Each of the 14 crystals of space group I4/mmm in the table was calculated with r2SCAN in VASP 6.6.1, and the columns give the resulting mean nearest-neighbour distance, density and density of states near the Fermi level.

| crystal | mean nearest-neighbour distance (Å) | density (g/cm³) | DOS within 0.2 eV of the Fermi level (states/eV per atom) |
|---|---|---|---|
| Sr2CuCl2O2 | 2.42 | 4.58 | 0.1 |
| In2TeO2 | 2.42 | 7.28 | 0.2 |
| LiCu3 | 2.54 | 7.07 | 0.3 |
| Sr2CuO4 | 2.09 | 5.51 | 0.4 |
| RbCo2As2 | 2.53 | 5.79 | 0.4 |
| NiRu2Si6 | 2.38 | 5.58 | 0.4 |
| LaFe2Si2 | 2.45 | 6.27 | 0.6 |
| Al3Ni4 | 2.41 | 6.31 | 0.6 |
| Nb2Cu3 | 2.61 | 8.74 | 0.6 |
| LuGa2Ni2 | 2.48 | 9.19 | 0.7 |
| Cr2In | 2.52 | 8.45 | 0.8 |
| MgPd3 | 2.77 | 9.38 | 0.8 |
| Ni3Sn | 2.59 | 9.71 | 0.9 |
| Ni8W | 2.48 | 11.00 | 1.2 |

The largest mean nearest-neighbour distance in the table belongs to MgPd3 (2.77 Å), the smallest to Sr2CuO4 (2.09 Å). Where the density is higher, the mean nearest-neighbour distance is usually larger too. In2TeO2 has a higher density than RbCo2As2 (7.28 g/cm³ against 5.79 g/cm³), yet its mean nearest-neighbour distance is smaller: 2.42 Å against 2.53 Å.